Values for maximum zone-centre phonon frequency without LO shift, formation energy and mean nearest-neighbour distance of 14 crystals that contain antimony come from PET-MAD-S 1.6 calculations run in UPET.

| crystal | max. phonon at Γ, no LO shift (cm⁻¹) | formation energy (eV/atom) | mean nearest-neighbour distance (Å) |
|---|---|---|---|
| InSbS2 (P-6m2) | 287 | -0.0539 | 2.701 |
| Li2AuSb (F-43m) | 303 | -0.5789 | 2.835 |
| In2BSb2P (C2/m) | 1021 | 0.1970 | 2.397 |
| Cu3SbS4 (I-43m) | 415 | 0.2058 | 2.475 |
| GaInSbN (Cm) | 559 | 0.3453 | 2.017 |
| La2CuPdSb4 (P-4m2) | 170 | -0.9016 | 2.951 |
| Sb2As2Te5Se (Pm) | 202 | -0.0599 | 2.823 |
| AlB3SbP3 (Amm2) | 693 | 0.0728 | 2.084 |
| SrHfBi2Sb2 (Aem2) | 155 | -0.3814 | 3.068 |
| Ga3In2Sb5 (R3m) | 215 | -0.2161 | 2.700 |
| In2SbP (P4/mmm) | 181 | 0.0200 | 2.907 |
| AlBSbAs (Pmm2) | 564 | 0.0755 | 2.283 |
| Ga3Sb2As (I-4m2) | 244 | -0.2840 | 2.573 |
| GaBSb2 (R3m) | 545 | 0.1997 | 2.383 |

Crystals with a larger mean nearest-neighbour distance mostly have a lower formation energy. Cu3SbS4 and AlB3SbP3 go against this: Cu3SbS4 has the larger mean nearest-neighbour distance (2.475 Å vs 2.084 Å), yet its formation energy is higher (0.2058 eV/atom vs 0.0728 eV/atom).

Calculations like these don't show whether all of these crystals can be made, and some exist only on paper.